Below, mean nearest-neighbour distance, minimum optical phonon frequency, band gap and maximum zone-centre phonon frequency without LO shift for 6 crystals of space group P3_221. All of it was calculated in GPAW at the PBE level.

```
crystal  mean nearest-neighbour distance (Å)  min. optical phonon at Γ (cm⁻¹)  band gap (eV)  max. phonon at Γ, no LO shift (cm⁻¹)
S                                      2.081                             57.3           2.39                                 485.8
SiO2                                   1.636                            114.0           5.71                                1128.8
Te                                     2.884                             82.8           0.17                                 129.9
HgTe                                   2.752                             15.7           0.47                                 164.1
HgSe                                   2.541                             23.9           0.94                                 215.8
HgS                                    2.391                             32.5           1.66                                 333.2
```

The band gap spans from Te, at 0.17 eV, to SiO2, at 5.71 eV. Order the crystals by mean nearest-neighbour distance and you get their order by band gap backwards, with no exceptions. Split the table: the 3 crystals that contain mercury average 1.02 eV in band gap, the remaining ones 2.76 eV.